The elastic constant C33 and elastic constant C13 of crystals of space group R3m that contain arsenic

Using UPET and PET-OMAD-S, I worked out the elastic constant C33 and elastic constant C13 of 8 crystals of space group R3m that contain arsenic. The results are gathered in the table. Unlike the other values, the mean atomic mass comes straight from the chemical formula.

\begin{tabular}{lrrr}
\hline
crystal & C33 (GPa) & C13 (GPa) & mean atomic mass (u) \\
\hline
Ga7Sb4As3 & 109.8 & 27.10 & 85.70 \\
InBAsP & 67.6 & 20.94 & 57.88 \\
Ga5As2P2N & 167.7 & 41.76 & 57.44 \\
B5As2P2N & 406.5 & 59.25 & 27.98 \\
GaIn4Sb3As2 & 85.9 & 26.66 & 104.41 \\
Al5As2P2N & 174.6 & 50.01 & 36.07 \\
Al3Ga2AsN4 & 272.8 & 107.76 & 35.13 \\
In5As2P2N & 127.0 & 39.74 & 79.99 \\
\hline
\end{tabular}

The elastic constant C13 and the elastic constant C33 largely move in step: the higher the one, the higher the other, as a rule. Al3Ga2AsN4 and B5As2P2N break the pattern. With 107.76 GPa, Al3Ga2AsN4 has the higher elastic constant C13 (against 59.25 GPa for B5As2P2N), while its elastic constant C33 of 272.8 GPa is lower than the 406.5 GPa of B5As2P2N. The 5 crystals that contain nitrogen have a mean elastic constant C13 of 59.70 GPa, the others one of 24.90 GPa. The elastic constants C13 range from 20.94 GPa for InBAsP up to 107.76 GPa for Al3Ga2AsN4. A calculation of this kind cannot settle whether every crystal here can be made, and a few of them exist only on paper.